Using VASP with PBEsol, I calculated the volume per atom and density of 16 crystals of space group R3m, and these are the values. The mean atomic mass is not a calculated result but follows from the formula.

```
crystal	mean atomic mass (u)	volume per atom (Å³)	density (g/cm³)
NaBiSe2	97.48	33.40	4.85
ZnHg6Te6Se	150.96	32.84	7.63
Bi3As5	125.19	26.22	7.93
Al2BiP	73.48	25.66	4.76
Ga8Bi2SbP5	78.27	23.75	5.47
Si5Sn2	53.98	23.63	3.79
Al2Ga5As5P2	59.94	21.99	4.53
LiSbTeO	68.07	19.04	5.94
Al2In3AsN4	52.94	15.58	5.64
TaC	96.48	13.76	11.64
Zn4SnO5	46.02	12.85	5.95
RuBiO3	71.61	12.55	9.48
MnBiO3	62.38	12.32	8.41
Sc2Al2GaN5	28.36	12.15	3.88
Ti2O3	28.75	10.74	4.44
ScAlO3	23.99	10.36	3.84
```

NaBiSe2 has the largest volume per atom in the table (33.40 Å³), and ScAlO3 has the smallest volume per atom (10.36 Å³). Broadly, the mean atomic mass rises with the volume per atom across the table, though not in every case. One exception is Si5Sn2: its volume per atom is larger than that of TaC (23.63 Å³ against 13.76 Å³), yet its mean atomic mass is lower (53.98 u against 96.48 u). Al2Ga5As5P2 likewise does not follow the tendency when compared with RuBiO3. Its volume per atom is larger (21.99 Å³ versus 12.55 Å³), but its mean atomic mass is lower (59.94 u versus 71.61 u). With a volume per atom of 33.40 Å³ for NaBiSe2 and 32.84 Å³ for ZnHg6Te6Se, the two are close, yet the mean atomic mass differs clearly: 97.48 u against 150.96 u. For the 6 crystals that contain oxygen, the volume per atom averages 12.98 Å³, while the others average 22.90 Å³.